The table lists the density of states near the Fermi level and Fermi velocity of 17 crystals of three elements, calculated with vdW-DF2 in SIESTA. Relaxation of the structures was done earlier with PBEsol, not with the method used here. The mean atomic mass follows from the formula alone and was not calculated.

```
crystal  structure  mean atomic mass (u)  DOS within 0.2 eV of the Fermi level (states/eV per atom)  mean Fermi velocity (×10⁵ m/s)
AlCuAg        P3m1                 66.13                                                        0.3                            9.62
ZrHfN2        R-3m                 74.43                                                        0.3                            8.50
Hg2SeS      P4/mmm                128.05                                                        0.4                            5.20
HfTiGe2       Amm2                 92.90                                                        0.4                            3.81
ZrTiN2      P4/mmm                 41.78                                                        0.4                            7.01
Mn2CoPd     P4/mmm                 68.81                                                        0.5                            3.75
TiNbSi2       Immm                 49.24                                                        0.5                            5.42
TiGa2Ag      P-6m2                 73.80                                                        0.6                            3.62
TaMoC2        Imm2                 75.23                                                        0.6                            3.33
TiAgPt2      P-6m2                136.47                                                        0.7                            4.79
TaWN2         P3m1                 98.20                                                        0.7                            2.78
Mg2ScTa       Pmm2                 68.63                                                        0.9                            2.96
KVTe2          R3m                 86.31                                                        0.9                            1.23
Fe2CoNi       Pmmm                 57.33                                                        0.9                            3.08
KVS2           R3m                 38.54                                                        1.0                            0.79
KVSe2          R3m                 62.00                                                        1.0                            0.94
CoNiPd        P3m1                 74.68                                                        1.2                            3.09
```

- A higher Fermi velocity tends to go with a lower density of states near the Fermi level.
- One exception is CoNiPd compared with KVTe2: a higher Fermi velocity (3.09 ×10⁵ m/s against 1.23 ×10⁵ m/s), but a higher density of states near the Fermi level (1.2 states/eV per atom against 0.9 states/eV per atom).
- With one element replaced by the next in its group, the Fermi velocity goes up each time: KVS2 0.79 ×10⁵ m/s, KVSe2 0.94 ×10⁵ m/s, KVTe2 1.23 ×10⁵ m/s.
- AlCuAg tops the table in Fermi velocity with 9.62 ×10⁵ m/s, while KVS2 is at the bottom with 0.79 ×10⁵ m/s.
- Averaged over the 3 crystals that contain vanadium, the Fermi velocity is 0.99 ×10⁵ m/s. For the others it is 4.78 ×10⁵ m/s.